Band gap on the k-point mesh and maximum atomic spin moment for a set of crystals of four elements

We report calculated band gap on the k-point mesh and maximum atomic spin moment for 13 crystals of four elements. Calculations used r2SCAN in VASP. Crystal structures were relaxed beforehand with PBE+U. A gap below 0.1 eV counts as zero.

```
crystal      structure  gap on the k-point mesh (eV)  max. spin moment of an atom (μB)
Sr2Tl2CoO6        Cmce                          0.00                               2.5
Y2CoOsO7          Imma                          0.00                               2.7
Fe2OsReO8       P2_1/m                          0.00                               4.0
LiNiNO4           Pnma                          0.42                               1.7
FeCo3Si2O8        Imma                          0.47                               3.7
Ca4Fe8NiO17         P1                          0.49                               4.1
VTl2I6O18          P-1                          0.81                               1.0
Ti3VTl2O9         C2/m                          0.90                               1.0
NaCrS2O8          C2/m                          2.41                               2.9
BaFeBO4           Cccm                          2.46                               3.9
CaCrAgF6         P-31c                          2.71                               2.9
Sr3Ta2NiO9       P-3m1                          3.10                               1.7
KCrTl2F6         Fm-3m                          3.16                               2.9
```

Within this table, maximum atomic spin moment does not follow band gap on the k-point mesh in any evident way. Mean maximum atomic spin moment: 3.9 μB for the 4 crystals that contain iron, 2.1 μB for the rest.